The table below lists the density and volume per atom of 9 crystals that contain germanium, calculated with PBE in VASP 6.6.1. The mean atomic mass in the table is not a result of the calculations but follows directly from the formula.

| crystal | structure | mean atomic mass (u) | density (g/cm³) | volume per atom (Å³) |
|---|---|---|---|---|
| Hf2Ti2Ge3 | R-3m | 95.80 | 8.60 | 18.5 |
| ZrHf2Ge3 | I4/mmm | 111.02 | 7.70 | 23.9 |
| TaPtGe4 | P-6m2 | 111.09 | 6.92 | 26.7 |
| Ge3Sn2 | P4mm | 91.06 | 5.89 | 25.7 |
| Ge3Te2S | P-4m2 | 84.19 | 5.41 | 25.8 |
| Ge3Te2O | P4/nmm | 81.51 | 5.17 | 26.2 |
| Ge3SbSe | P4/mmm | 83.72 | 5.17 | 26.9 |
| BaGeP4 | F-43m | 55.64 | 4.17 | 22.2 |
| Mg4Ge3N | P-6m2 | 41.14 | 3.97 | 17.2 |

On the whole, mean atomic mass increases along with density: where the density is higher, the mean atomic mass is usually higher too. Exceptions exist, such as Hf2Ti2Ge3 compared with TaPtGe4. The density of Hf2Ti2Ge3 (8.60 g/cm³) is higher than that of TaPtGe4 (6.92 g/cm³), but its mean atomic mass (95.80 u) is lower than 111.09 u. Although the atoms of TaPtGe4 are heavier than those of Hf2Ti2Ge3, TaPtGe4 has the lower density. The reason is the volume per atom, which is 26.7 Å³ for TaPtGe4 and 18.5 Å³ for Hf2Ti2Ge3, and density is mean atomic mass divided by that volume. In terms of density, Hf2Ti2Ge3 comes out on top with 8.60 g/cm³, and Mg4Ge3N at the bottom with 3.97 g/cm³.